# Data on maximum zone-centre phonon frequency without LO shift and lattice parameter a for crystals of space group P-6m2 that contain selenium

For 15 crystals of space group P-6m2 that contain selenium, the table reports maximum zone-centre phonon frequency without LO shift and lattice parameter a. All entries come from PET-OMat-S+D3(BJ) calculations run in UPET.

| crystal | max. phonon at Γ, no LO shift (cm⁻¹) | a (Å) |
|---|---|---|
| InSe | 221 | 4.046 |
| Ba3Se2S | 238 | 4.535 |
| Sr3Se2S | 266 | 4.272 |
| In2SeS | 271 | 3.961 |
| GaInSe2 | 286 | 3.903 |
| Ga2TeSe | 287 | 3.938 |
| GaSe | 300 | 3.778 |
| GaInSeS | 316 | 3.813 |
| La2Se2S | 322 | 4.585 |
| Ga2SeS | 337 | 3.688 |
| WMoSe4 | 347 | 3.278 |
| Mg3Se2S | 372 | 3.735 |
| Al2TeSe | 447 | 3.909 |
| AlSe | 455 | 3.740 |
| Al2SeS | 471 | 3.647 |

La2Se2S has the largest lattice parameter a in the table, at 4.585 Å, and WMoSe4 the smallest, at 3.278 Å. In general, a higher maximum zone-centre phonon frequency without LO shift goes with a smaller lattice parameter a in this table. La2Se2S and In2SeS run against this tendency: La2Se2S has the higher maximum zone-centre phonon frequency without LO shift of the two (322 cm⁻¹ against 271 cm⁻¹), yet its lattice parameter a is larger (4.585 Å against 3.961 Å). GaInSeS and La2Se2S have nearly the same maximum zone-centre phonon frequency without LO shift (316 cm⁻¹ and 322 cm⁻¹) but clearly different lattice parameter a: 3.813 Å against 4.585 Å.